### Results for films with (001) faces: density of states near the Fermi level and work function

Below are 15 films with (001) faces. For each, the density of states near the Fermi level and work function were calculated. The calculations used r2SCAN in VASP 6.6.1. The structures used here come from an earlier relaxation with PBEsol.

```
crystal        crystal structure                     film  DOS within 0.2 eV of the Fermi level (states/eV per atom)  work function (eV)
TiNiSi2(001)                Pmmn                   14.5 Å                                                       0.51                3.54
Al4InCo(001)                   –  13 Å, In at the surface                                                       0.52                4.04
TaB(001)                    Cmcm                    9.4 Å                                                       0.25                3.58
Ni(001)                      fcc                   12.1 Å                                                       1.26                4.97
NiCu6(001)                  C2/m                   22.5 Å                                                       0.39                4.52
Ti2FeS4(001)                C2/m                   10.1 Å                                                       0.46                5.10
TiAl2(001)                  Cmcm                    7.5 Å                                                       0.70                4.25
Ta3SiGe5(001)                 C2                    6.7 Å                                                       0.62                4.33
Hf3C2N(001)               I4/mmm                   13.7 Å                                                       0.16                3.08
Fe2CoNi(001)                Cmcm                    8.1 Å                                                       0.45                4.85
Ti2N(001)               I4_1/amd                    4.4 Å                                                       0.51                3.29
Ti(001)                      fcc                    4.1 Å                                                       1.22                4.06
Nb5Te4(001)                 I4/m                    3.6 Å                                                       0.52                4.09
RhGe(001)                   Pnma                    6.5 Å                                                       0.46                4.74
La3YSi4(001)                   –   12 Å, Y at the surface                                                       0.83                3.71
```

Ni(001) has the highest density of states near the Fermi level in the table, at 1.26 states/eV per atom. Hf3C2N(001) has the lowest, at 0.16 states/eV per atom. Sorting by the work function does not sort the density of states near the Fermi level in any clear way.